**Results for crystals that contain tin: densities**

This section reports densities of 9 crystals that contain tin, computed with MACE-MPA-0 in MACE. The mean atomic mass requires no calculation beyond the formula of each crystal.

| crystal | structure | density (g/cm³) | mean atomic mass (u) |
|---|---|---|---|
| TiSnO4 | F-43m | 2.33 | 38.4 |
| Sn3CO8 | R3m | 2.97 | 41.3 |
| Ge7SnPb4 | Cm | 6.68 | 121.3 |
| Sr2TaSnO6 | P4/mmm | 6.83 | 57.1 |
| ZrTiPd2Sn2 | P-4m2 | 7.83 | 98.2 |
| Ni3Sn2 | Pnma | 8.95 | 82.7 |
| YAuSn | P6_3mc | 9.31 | 134.9 |
| Pd2PtSn4 | R-3m | 9.48 | 126.1 |
| InAg6Sn | P4/mmm | 9.49 | 110.1 |

In this table the density is highest for InAg6Sn and lowest for TiSnO4, with values of 9.49 g/cm³ and 2.33 g/cm³. The mean atomic mass and the density broadly rise together: a higher mean atomic mass usually comes with a higher density. Ge7SnPb4 and Ni3Sn2 do not follow this tendency. Ge7SnPb4 has the higher mean atomic mass (121.3 u against 82.7 u), but its density (6.68 g/cm³) is lower than that of Ni3Sn2 (8.95 g/cm³). The volume per atom of Ge7SnPb4 is 30.159 Å³, against 15.341 Å³ for Ni3Sn2. This outweighs the heavier atoms of Ge7SnPb4, so Ge7SnPb4 is the less dense of the two, density being mean atomic mass over volume per atom. The mean density is 4.04 g/cm³ over the 3 crystals that contain oxygen and 8.62 g/cm³ over all other entries.